### Table of crystals of space group P-3m1 with computed elastic constant C44 and bulk modulus

We computed elastic constant C44 and bulk modulus with PBEsol in VASP 6.6.1 for 9 crystals of space group P-3m1, and the table gives the results.

| crystal | C44 (GPa) | bulk modulus (GPa) |
|---|---|---|
| SrCa2Se3 | 40 | 49.6 |
| Gd2SeO2 | 73 | 115.2 |
| ScInCu2O4 | 19 | 141.2 |
| ScGaCu2O4 | 23 | 153.6 |
| ScAlCu2O4 | 26 | 159.8 |
| LaGa2N3 | 56 | 162.7 |
| Zr2SiN3 | 161 | 245.1 |
| Ir3Si2 | 144 | 269.3 |
| Ti3C2N | 217 | 277.0 |

The bulk modulus and the elastic constant C44 tend to go up together: where the bulk modulus is higher, the elastic constant C44 is mostly higher as well. The tendency does not hold for ScAlCu2O4 and Gd2SeO2. The bulk modulus is 159.8 GPa for ScAlCu2O4 and 115.2 GPa for Gd2SeO2, while the elastic constant C44 is 26 GPa and 73 GPa respectively, so the elastic constant C44 of ScAlCu2O4 is lower. A mean elastic constant C44 of 23 GPa holds for the 3 crystals that contain scandium, while the rest average 115 GPa. Of all entries, Ti3C2N has the highest elastic constant C44, at 217 GPa, and ScInCu2O4 the lowest, at 19 GPa. Look at ScAlCu2O4 26 GPa, ScGaCu2O4 23 GPa, ScInCu2O4 19 GPa: a single element moves down its group, and the elastic constant C44 goes down every time.